Values of distance to the site's neighbours and substitution energy for iron-doped crystals that contain ruthenium

The table lists the distance to the site's neighbours and substitution energy of 7 iron-doped crystals that contain ruthenium, calculated with SevenNet-l3i5 in SevenNet 0.13.0.

```
crystal     crystal structure                                                               defect  mean distance to neighbours (Å)  substitution energy (eV)
Al2Ru                  I4/mmm  Fe-doped, −0.5% biaxial strain in the (001) plane, cell of 27 atoms                             2.77                     1.244
Ru                        fcc                                           Fe-doped, cell of 27 atoms                             2.69                     0.903
AlRu                CsCl type                                           Fe-doped, cell of 32 atoms                             2.63                     0.798
IrRu                     R-3m                                           Fe-doped, cell of 32 atoms                             2.69                     0.163
Co3RuSi3Ge                 R3                                           Fe-doped, cell of 32 atoms                             2.58                     0.131
NiPd2RuGe2              P-4m2                                           Fe-doped, cell of 24 atoms                             2.50                     0.047
Co3Ru                P6_3/mmc                                           Fe-doped, cell of 24 atoms                             2.55                    −0.028
```

The distance to the site's neighbours of Fe-doped Al2Ru, 2.77 Å, is the largest in the table, and that of Fe-doped NiPd2RuGe2, 2.50 Å, is the smallest. Crystals with a larger distance to the site's neighbours tend to have a higher substitution energy as well. A counterexample is Fe-doped IrRu, whose distance to the site's neighbours of 2.69 Å is larger than the 2.63 Å of Fe-doped AlRu, while its substitution energy, 0.163 eV, is lower than the 0.798 eV found for Fe-doped AlRu. Defect energies are given for neutral defects, with atoms exchanged with the pure elements.